Below are Fermi velocity and density of states near the Fermi level for 8 crystals that contain nickel. These are calculated values, obtained with r2SCAN in VASP. Structures were taken from an earlier relaxation with LDA. Mean atomic masses are given from the formula and are not calculation results.

| crystal | structure | mean atomic mass (u) | mean Fermi velocity (×10⁵ m/s) | DOS within 0.2 eV of the Fermi level (states/eV per atom) |
|---|---|---|---|---|
| NiSi2 | fluorite | 38.29 | 6.688 | 0.266 |
| FeNiB2 | Amm2 | 34.04 | 4.643 | 0.268 |
| NiSnSb2 | R3m | 105.23 | 6.075 | 0.585 |
| VNi2 | Immm | 56.11 | 3.799 | 0.776 |
| Fe2CoNi | P4/mmm | 57.33 | 3.060 | 0.945 |
| CdNiPt2 | C2/m | 140.32 | 3.425 | 0.951 |
| NiCuRh2 | Cm | 82.01 | 2.173 | 1.344 |
| MnNi | R-3m | 56.82 | 3.021 | 1.492 |

The density of states near the Fermi level and the Fermi velocity tend to move in opposite directions in this table. Compare NiSnSb2 with FeNiB2. The density of states near the Fermi level is 0.585 states/eV per atom for NiSnSb2 and 0.268 states/eV per atom for FeNiB2. The Fermi velocity is 6.075 ×10⁵ m/s for NiSnSb2 and 4.643 ×10⁵ m/s for FeNiB2, so NiSnSb2 has the higher Fermi velocity despite its higher density of states near the Fermi level. NiSi2 and FeNiB2 have nearly the same density of states near the Fermi level, 0.266 states/eV per atom and 0.268 states/eV per atom. Their Fermi velocities differ clearly: 6.688 ×10⁵ m/s against 4.643 ×10⁵ m/s.